Below we give the density of states near the Fermi level, minimum optical phonon frequency, density and lattice parameter a for 11 crystals of space group F-43m that contain tin, as calculated with r2SCAN in GPAW 26.7.0.

\begin{tabular}{lrrrr}
\hline
crystal & DOS within 0.2 eV of the Fermi level (states/eV per atom) & min. optical phonon at Γ (cm⁻¹) & density (g/cm³) & a (Å) \\
\hline
Sc2CuSn & 1.713 & 50.19 & 5.7 & 6.829 \\
LiCdAuSn & 0.227 & 83.95 & 9.4 & 6.749 \\
LiInPtSn & 0.240 & 89.60 & 10.0 & 6.619 \\
LiMgAuSn & 0.145 & 102.13 & 7.9 & 6.637 \\
LiCdPtSn & 0.262 & 106.85 & 10.2 & 6.549 \\
Li2AuSn & 0.246 & 111.93 & 8.0 & 6.494 \\
LiMgAgSn & 0.170 & 113.49 & 5.7 & 6.689 \\
LiMgPtSn & 0.258 & 115.98 & 8.5 & 6.451 \\
Li2AgSn & 0.260 & 120.75 & 5.7 & 6.554 \\
LiMgPdSn & 0.258 & 125.68 & 6.3 & 6.468 \\
Li2CuSn & 0.252 & 136.67 & 5.3 & 6.274 \\
\hline
\end{tabular}

- The minimum optical phonon frequency ranges from 50.19 cm⁻¹ for Sc2CuSn to 136.67 cm⁻¹ for Li2CuSn.
- The minimum optical phonon frequency and the lattice parameter a run in opposite directions: where the minimum optical phonon frequency is higher, the lattice parameter a is usually smaller.
- The trend does not hold for LiMgAgSn and LiInPtSn. Although the minimum optical phonon frequency of LiMgAgSn is higher (113.49 cm⁻¹ against 89.60 cm⁻¹), its lattice parameter a is larger (6.689 Å against 6.619 Å).
- Li2AgSn and Li2AuSn form another exception. Li2AgSn has the higher minimum optical phonon frequency (120.75 cm⁻¹ versus 111.93 cm⁻¹), yet its lattice parameter a is larger (6.554 Å versus 6.494 Å).
- The series Li2CuSn 136.67 cm⁻¹, Li2AgSn 120.75 cm⁻¹, Li2AuSn 111.93 cm⁻¹ differs in one element only, taken down a group, and shows a minimum optical phonon frequency that falls throughout.